Calculated maximum zone-centre phonon frequency without LO shift, formation energy and minimum optical phonon frequency of crystals of three elements

All values in the table were calculated with PET-OMat-S in UPET 0.3.1 and give the maximum zone-centre phonon frequency without LO shift, formation energy and minimum optical phonon frequency of 10 crystals of three elements.

```
crystal   structure  max. phonon at Γ, no LO shift (cm⁻¹)  formation energy (eV/atom)  min. optical phonon at Γ (cm⁻¹)
NbMnBi2       P-3m1                                 170.8                      0.3464                            92.82
InFe2Co      P4/mmm                                 248.6                      0.1672                            76.31
CoIr2Ru3       C2/m                                 224.1                      0.0610                           105.12
Fe2CoSn       F-43m                                 242.4                      0.0085                           176.60
TiAl2Co     Heusler                                 346.2                     −0.2898                           116.76
LuGa3Te4       I422                                 167.3                     −0.3896                           −70.81
Ta5WC6         C2/m                                 655.0                     −0.4877                           −72.08
Ir4Si3Ge         Pm                                 411.3                     −0.5900                            83.41
Al2TeSe4       I4/m                                 400.9                     −0.6195                            98.25
HfV7N8         P2/m                                 662.7                     −1.1189                          −133.96
```

Crystals with a higher formation energy tend to have a lower maximum zone-centre phonon frequency without LO shift. InFe2Co runs against this tendency: its formation energy is higher than that of LuGa3Te4 (0.1672 eV/atom vs. −0.3896 eV/atom), but its maximum zone-centre phonon frequency without LO shift is higher (248.6 cm⁻¹ vs. 167.3 cm⁻¹). Phonon frequencies below zero in this table are imaginary frequencies. They indicate that the structure is not stable in this form.